**Calculated Sommerfeld coefficient and quasiparticle mass enhancement for crystals that contain germanium**

We ran PBEsol+DMFT calculations in w2dynamics for 18 crystals that contain germanium, and the table shows the resulting Sommerfeld coefficient and quasiparticle mass enhancement. We started from structures that had been relaxed with r2SCAN. The DMFT results are for the paramagnetic state at 600 K.

| crystal | structure | Sommerfeld coefficient γ (mJ/(K²·mol of atoms)) | mass enhancement |
|---|---|---|---|
| Ni3Ge | P6_3/mmc | 1.6 | 1.46 |
| TiTaSi3Ge | C2 | 0.6 | 1.05 |
| NbWSi2Ge2 | Cmmm | 0.6 | 1.04 |
| Mo2SiGe | Cmmm | 2.3 | 1.14 |
| TaVGe | I4/mmm | 3.6 | 1.83 |
| TiGe2 | Fddd | 1.0 | 1.12 |
| Ti2NbSi4Ge2 | C222 | 0.8 | 1.09 |
| Ti2MoSi4Ge2 | C222 | 0.7 | 1.09 |
| MoSiGe | F222 | 0.5 | 1.07 |
| PdGe | zinc blende | 1.1 | 1.01 |
| AlCo2SiGe | P3m1 | 0.9 | 1.21 |
| RuGe | CsCl type | 0.4 | 1.09 |
| AlCo2SiGe2 | P-4m2 | 1.4 | 1.18 |
| V2GeC | P6_3/mmc | 2.0 | 1.20 |
| Ni2Ir2SiGe | P4mm | 2.8 | 1.17 |
| NiIrGe2 | Pmc2_1 | 0.8 | 1.08 |
| NiPdGe2 | P2_1/m | 0.9 | 1.12 |
| HfTiGe | P4/nmm | 2.0 | 1.16 |

On the whole, quasiparticle mass enhancement and Sommerfeld coefficient rise together here: a larger quasiparticle mass enhancement usually comes with a larger Sommerfeld coefficient. The trend does not hold for Ti2MoSi4Ge2 and PdGe. Ti2MoSi4Ge2 has a larger quasiparticle mass enhancement than PdGe (1.09 and 1.01). Its Sommerfeld coefficient of 0.7 mJ/(K²·mol of atoms) is still smaller than the 1.1 mJ/(K²·mol of atoms) of PdGe. AlCo2SiGe and Mo2SiGe also go against the tendency: AlCo2SiGe has the larger quasiparticle mass enhancement of the two (1.21 against 1.14), yet its Sommerfeld coefficient is smaller (0.9 mJ/(K²·mol of atoms) against 2.3 mJ/(K²·mol of atoms)). Similar quasiparticle mass enhancement does not guarantee similar Sommerfeld coefficient: AlCo2SiGe2 has 1.18 and 1.4 mJ/(K²·mol of atoms), while Ni2Ir2SiGe has 1.17 and 2.8 mJ/(K²·mol of atoms). The largest quasiparticle mass enhancement in this set belongs to TaVGe (1.83). The smallest belongs to PdGe (1.01).